Calculated defect formation energy and maximum gap near the Fermi level are given here for 15 point defects in crystals that contain indium. The method is PBEsol, and the program is Quantum ESPRESSO.

| crystal | crystal structure | defect | defect formation energy (eV) | max. gap near the Fermi level (eV) |
|---|---|---|---|---|
| Al3InO6 | R3 | Li interstitial, cell of 41 atoms | 1.0 | 3.451 |
| InAlN2 | R-3m | Al-on-In antisite, cell of 28 atoms | -2.6 | 2.046 |
| AlGaIn2O6 | P-6m2 | In-on-Ga antisite, cell of 40 atoms | 1.5 | 1.723 |
| YInN2 | R-3m | O interstitial, cell of 29 atoms | 0.1 | 1.680 |
| Al4GaInP6 | C222 | Li interstitial, cell of 25 atoms | 0.3 | 1.416 |
| ScInN2 | Pmm2 | In-on-Sc antisite (site 3 of 3), cell of 24 atoms | 4.2 | 1.414 |
| Ga3InP4 | P-43m | O interstitial, cell of 33 atoms | -1.4 | 1.153 |
| Sc5InN6 | P2/m | In-on-Sc antisite (site 2 of 3), cell of 24 atoms | 4.7 | 0.939 |
| AlInBN3 | Cm | B-on-Al antisite (site 2 of 2), cell of 36 atoms | 1.2 | 0.793 |
| Ga3InN4 | P3m1 | H interstitial, cell of 33 atoms | 1.4 | 0.714 |
| InBr | Cmcm | Li interstitial, cell of 25 atoms | -0.4 | 0.523 |
| YSc3InN5 | R3m | Y-on-Sc antisite (site 2 of 3), cell of 30 atoms | 0.5 | 0.430 |
| InCuO2 | R-3m | In interstitial, cell of 29 atoms | 2.1 | 0.362 |
| AlInSbP | Pmm2 | Al-on-In antisite, cell of 32 atoms | -0.4 | 0.264 |
| In4SbP3 | I-42m | H interstitial, cell of 33 atoms | 1.3 | 0.220 |

No clear link between the maximum gap near the Fermi level and the defect formation energy appears in these data. The maximum gap near the Fermi level ranges from 0.220 eV for the H interstitial in In4SbP3 to 3.451 eV for the Li interstitial in Al3InO6. No charged defects are considered. The energies assume atoms are exchanged with the pure elements.